Calculated maximum zone-centre phonon frequency without LO shift and elastic constant C11 across crystals of three elements

Here we have 11 crystals of three elements. Their maximum zone-centre phonon frequency without LO shift and elastic constant C11 were computed with PBEsol, using Quantum ESPRESSO 7.5.

```
crystal                     max. phonon at Γ, no LO shift (cm⁻¹)  C11 (GPa)
GaBN2 (P-4m2)                                                933     528.23
TaRh2Ir (P4/mmm)                                             228     498.18
CoRuSi2 (P4/mmm)                                             468     391.12
Zr2PC (R-3m)                                                 522     326.78
AlBAs2 (P-4m2)                                               606     186.89
KNbS2 (P6_3/mmc)                                             415     148.50
InBP2 (R3m)                                                  719     119.95
YVS4 (I4_1/amd)                                              515     112.79
LaH2F (P6/mmm)                                              1120     109.23
CaZnSe2 (P3m1)                                               235      55.03
CsCdBr3 (cubic perovskite)                                   155      54.31
```

In this table, the elastic constant C11 and the maximum zone-centre phonon frequency without LO shift show no clear relation to each other.